For 9 crystals of space group P3m1 that contain phosphorus, the table gives the lattice parameter a and band gap as calculated with SCAN in VASP 6.6.1.

```
crystal    a (Å)  band gap (eV)
GaAlP2      3.85          1.780
AlInAsP     4.06          1.235
Ga2BP3      3.64          1.125
Al6As3P2N   3.82          0.545
MgCd2AsP    4.22          0.532
In2AsP      4.23          0.441
In6As3P2N   4.13          0.000
Ga2PN       3.51          0.000
Al2PN       3.46          0.000
```

If we take the 4 crystals that contain nitrogen, their band gap averages 0.136 eV. The rest average 1.023 eV. In this table, the band gap and the lattice parameter a show no clear relation.